Calculated mean nearest-neighbour distance, Young's modulus and formation energy for 8 crystals of space group Pmm2. Method PET-OMAD-S, program UPET. The mean atomic mass needs no calculation and is given from the formula.

```
crystal,mean nearest-neighbour distance (Å),mean atomic mass (u),Young's modulus (GPa),formation energy (eV/atom)
Ag2AuSn,2.87,133,27.5,0.0537
CdAg5Ge2,2.85,100,45.7,0.0568
In4SbAs2P,2.62,95,61.4,-0.1543
AlIn3SbAs3,2.57,90,66.7,-0.1935
Nb2AsP,2.55,73,215.4,-0.9132
Cu6SiSn,2.53,66,124.5,-0.0524
AlGa3SbP3,2.40,56,93.9,-0.3109
BeCdSeS,2.27,58,76.0,-0.7003
```

- Nb2AsP has the highest Young's modulus in the table, 215.4 GPa. Ag2AuSn has the lowest, 27.5 GPa.
- Where the Young's modulus is higher, the mean atomic mass is mostly lower.
- Nb2AsP vs AlGa3SbP3: the Young's modulus of Nb2AsP is higher (215.4 GPa vs 93.9 GPa), its mean atomic mass higher (73 u vs 56 u). Contrary to the trend.
- Crystals that contain phosphorus: 3, mean Young's modulus 123.6 GPa. All others: mean 68.1 GPa.